**Table of basal-plane product of resistivity and mean free path and density for crystals of space group P3m1**

Listed here are basal-plane product of resistivity and mean free path and density for 7 crystals of space group P3m1. The values were obtained from calculations with PBEsol in VASP.

| crystal | basal-plane product of resistivity and mean free path (×10⁻¹⁶ Ω m²) | density (g/cm³) |
|---|---|---|
| FeCo2Ni | 6.268 | 9.2 |
| CoNiPd | 5.023 | 10.3 |
| Al3NiPt | 13.408 | 7.5 |
| Hf2NbCN2 | 7.999 | 12.0 |
| Zr2TaC2N | 10.649 | 9.4 |
| TaNbSi | 11.283 | 9.7 |
| AlWAsC | 12.808 | 7.8 |

- Crystals with a larger basal-plane product of resistivity and mean free path mostly have a lower density.
- An exception is seen for TaNbSi and FeCo2Ni: TaNbSi has the larger basal-plane product of resistivity and mean free path of the two (11.283 ×10⁻¹⁶ Ω m² against 6.268 ×10⁻¹⁶ Ω m²), yet its density is higher (9.7 g/cm³ against 9.2 g/cm³).
- The density ranges from 7.5 g/cm³ for Al3NiPt to 12.0 g/cm³ for Hf2NbCN2.

It is not shown by these calculations whether all of the crystals can be made. Some are known only on paper.